For each of 8 crystals that contain cadmium, we calculated the mean nearest-neighbour distance and transverse speed of sound with MACE-MPA-0+D3(BJ), using MACE 0.3.16, and the results are collected in the table below.

```
crystal            mean nearest-neighbour distance (Å)  transverse speed of sound (km/s)
MgZn2CdO4 (R3m)                                   2.00                               2.5
Mg3CdO4 (P-43m)                                   2.01                               3.0
La2MnCdO6 (R-3)                                   2.05                               1.8
CdBi2O6 (Pmn2_1)                                  2.15                               2.4
MgZnCdS3 (P3m1)                                   2.40                               2.3
Cd3Hg3Se5S (P3m1)                                 2.64                               1.3
CdSe (wurtzite)                                   2.66                               1.5
MgCd4Te2Se3 (R3m)                                 2.69                               1.5
```

A higher transverse speed of sound and a smaller mean nearest-neighbour distance tend to go together in these crystals, even if not every crystal fits the pattern. Not every pair follows this pattern. Compare MgCd4Te2Se3 and Cd3Hg3Se5S: MgCd4Te2Se3 has the higher transverse speed of sound, 1.5 km/s to 1.3 km/s, and still its mean nearest-neighbour distance, 2.69 Å, is larger than the 2.64 Å of Cd3Hg3Se5S.